A table of 8 crystals of space group P31m is given below, with the lattice parameter a and effective electron mass of each. These quantities were computed with PBE+D3(BJ), and VASP was used for the calculations.

| crystal | a (Å) | electron mass (mₑ) |
|---|---|---|
| La3Sc2GaTe9 | 7.85 | 0.6 |
| Mg3Zn2CdSe3S3 | 7.03 | 0.2 |
| Ga3In9TeSe9S2 | 6.86 | 0.1 |
| GeSn2Pb3P6 | 6.82 | 0.3 |
| Ga6In6Te2Se9S | 6.79 | 0.1 |
| Al4Te2SeS | 6.67 | 0.5 |
| Ga6In6TeSe5S6 | 6.63 | 0.1 |
| Al4TeSe2S | 6.51 | 0.5 |

The lattice parameter a ranges from 6.51 Å for Al4TeSe2S to 7.85 Å for La3Sc2GaTe9. In this table, effective electron mass and lattice parameter a are not related in any clear way.